# Crystals that contain zinc: shear modulus, maximum zone-centre phonon frequency without LO shift, minimum optical phonon frequency and volume per atom

The table below gives the calculated shear modulus, maximum zone-centre phonon frequency without LO shift, minimum optical phonon frequency and volume per atom of 9 crystals that contain zinc, obtained with PET-OMat-S in UPET.

```
crystal       structure  shear modulus (GPa)  max. phonon at Γ, no LO shift (cm⁻¹)  min. optical phonon at Γ (cm⁻¹)  volume per atom (Å³)
MgZn2Ni          P4/mmm                   32                                230.61                              131                 14.59
ThZn2            P6/mmm                   36                                183.35                              101                 21.67
ZnGeN2             R-3m                   69                                593.84                               87                  9.85
MnZn2Au          P4/mmm                   38                                213.88                               67                 14.93
ZnCoF4             Cmmm                   34                                483.68                               49                 12.15
ZnCdTe2            P3m1                   17                                163.66                               34                 32.89
Zn2Hg2TeSeS2         Pm                   19                                281.03                               24                 26.69
NaVZnO4            Cmcm                   19                                867.53                              -34                 12.65
Mg2ZnTeSe2         Immm                   33                                216.10                              -58                 22.26
```

The largest volume per atom belongs to ZnCdTe2 (32.89 Å³), the smallest volume per atom to ZnGeN2 (9.85 Å³). On the whole, the maximum zone-centre phonon frequency without LO shift is lower where the volume per atom is larger. The tendency does not hold for Zn2Hg2TeSeS2 against MnZn2Au: the volume per atom is larger for Zn2Hg2TeSeS2 (26.69 Å³ against 14.93 Å³), whereas its maximum zone-centre phonon frequency without LO shift is higher (281.03 cm⁻¹ against 213.88 cm⁻¹). Of the crystals listed, 3 contain tellurium. Their mean volume per atom is 27.28 Å³, compared with 14.31 Å³ for the rest. The phonon frequencies below give imaginary modes as negative values. Such a mode means the structure cannot be stable in this form.